Listed here are 6 crystals of space group Fd-3m with their formation energy, mean nearest-neighbour distance and density. The values were calculated with PBE, using VASP 6.6.1. The mean atomic mass is not a calculated result but follows directly from the formula.

```
crystal  formation energy (eV/atom)  mean nearest-neighbour distance (Å)  mean atomic mass (u)  density (g/cm³)
AlH3                         −0.013                               1.7232                  7.50             1.07
Co3N4                         0.389                               1.8327                 33.26             6.28
LiO2                          0.343                               1.9814                 12.98             1.32
AgSbO3                       −1.003                               2.1210                 55.53             6.51
AlCu                         −0.075                               2.6913                 45.26             5.45
NaIn                         −0.153                               3.2306                 68.91             4.41
```

As a rule, though not without exceptions, the crystals whose mean atomic mass is higher have the lower formation energy. Compared with AlH3, Co3N4 has the higher mean atomic mass (33.26 u against 7.50 u) and yet the higher formation energy (0.389 eV/atom against −0.013 eV/atom). At one end of the range stands Co3N4, with a formation energy of 0.389 eV/atom. At the other stands AgSbO3, with −1.003 eV/atom. Volumes calculated with PBE are usually a little larger than measured ones, which makes the densities slightly too low.